# Crystals that contain manganese: maximum atomic spin moment and effective hole mass

We calculate the maximum atomic spin moment and effective hole mass of 18 crystals that contain manganese with r2SCAN in GPAW and collect the values in the table below.

| crystal | structure | max. spin moment of an atom (μB) | hole mass (mₑ) |
|---|---|---|---|
| Mn2CdSe2S | Imm2 | 4.350 | 0.28 |
| Mn2Cd4Se3S3 | P3m1 | 4.362 | 0.42 |
| CsMnI3 | P6_3/mmc | 4.359 | 1.74 |
| MnGeO3 | R3c | 4.438 | 2.73 |
| MnCdTe2 | Cm | 4.275 | 0.35 |
| K2MnS2 | Ibam | 4.245 | 1.13 |
| CaMnSbF | P4/nmm | 3.927 | 0.42 |
| CaMgMn3O8 | Cm | 2.852 | 5.21 |
| Mn3WO6 | R-3 | 4.393 | 2.34 |
| Mn2SeSO8 | Amm2 | 4.478 | 1.23 |
| MnCu2GeS4 | Pmn2_1 | 4.223 | 0.46 |
| Mn2Cu4SiGeS8 | Pm | 4.239 | 0.60 |
| BaSrMn2O6 | P-6m2 | 2.786 | 2.91 |
| NaMnBi | P4/nmm | 4.089 | 0.26 |
| BaMnSbF | P4/nmm | 4.057 | 0.45 |
| TiMnO3 | R3c | 4.330 | 4.57 |
| Mn2PbTe2Se | Imm2 | 4.350 | 0.50 |
| Sr2MnO4 | I4/mmm | 2.709 | 2.26 |

CaMgMn3O8 has the largest effective hole mass in the table, 5.21 mₑ, and NaMnBi the smallest, 0.26 mₑ. Sorting by the maximum atomic spin moment leaves the effective hole mass without any clear pattern. The 7 crystals that contain oxygen have a mean effective hole mass of 3.04 mₑ, the others one of 0.60 mₑ.